# Crystals that contain arsenic: density, mean nearest-neighbour distance and formation energy

The density, mean nearest-neighbour distance and formation energy of 13 crystals that contain arsenic were obtained from r2SCAN calculations run in the unnamed code, and the results are tabulated here.

| crystal | structure | density (g/cm³) | mean nearest-neighbour distance (Å) | formation energy (eV/atom) |
|---|---|---|---|---|
| Mg2As2O7 | C2/m | 3.967 | 1.7456 | -2.049 |
| ThSc3As4 | Pm-3m | 6.037 | 2.8405 | -1.536 |
| Ac4AsPH4Br2 | C2/m | 7.131 | 2.7271 | -1.478 |
| LaPd2As2 | P4/mmm | 8.365 | 2.7063 | -0.952 |
| Nb6As5P | P-62m | 7.686 | 2.5948 | -0.840 |
| Al2In2As3P | P1 | 4.509 | 2.4727 | -0.507 |
| Ca2Cd3As3 | P4mm | 5.720 | 2.9162 | -0.479 |
| AlGa3AsN3 | P3m1 | 5.366 | 1.9877 | -0.412 |
| Ga3SbAs2 | P3m1 | 5.370 | 2.4834 | -0.346 |
| Ga6Sb3As2P | P31m | 5.274 | 2.4727 | -0.290 |
| AlIn5Sb4As2 | Pm | 5.374 | 2.6757 | -0.286 |
| In7Sb6As | R3m | 5.573 | 2.7945 | -0.253 |
| Cu3As | Pm-3n | 8.493 | 2.4195 | 0.107 |

The formation energy ranged from -2.049 eV/atom for Mg2As2O7 to 0.107 eV/atom for Cu3As. The mean nearest-neighbour distance and the formation energy appeared unrelated across the table. The mean nearest-neighbour distance of ThSc3As4, 2.8405 Å, was close to that of In7Sb6As, 2.7945 Å. Their formation energies differed clearly, however: -1.536 eV/atom against -0.253 eV/atom. Whether every crystal listed can actually be made was not shown by these calculations. Some exist only on paper.